### Calculated values of in-plane Young's modulus and mean nearest-neighbour distance for single layers that contain tellurium

We calculated the in-plane Young's modulus and mean nearest-neighbour distance of 9 single layers that contain tellurium with PBE, using GPAW, and collect the results in the table below.

```
crystal,in-plane Young's modulus (N/m),mean nearest-neighbour distance (Å)
WTeSe,101.6,2.6171
Sc2GeTe4,83.3,2.8582
ReTeS,80.7,2.5129
GeBi2Te4,76.8,3.0369
Ga6Te2SeS3,64.0,2.4780
Al2TeSe,60.0,2.5715
NbTe2,54.4,2.8088
In2TeSe,42.7,2.7711
InTe,39.9,2.8440
```

Across the crystals listed, the mean nearest-neighbour distance gives no reliable indication of the in-plane Young's modulus. Of all entries, the in-plane Young's modulus is highest for WTeSe, at 101.6 N/m, and lowest for InTe, at 39.9 N/m.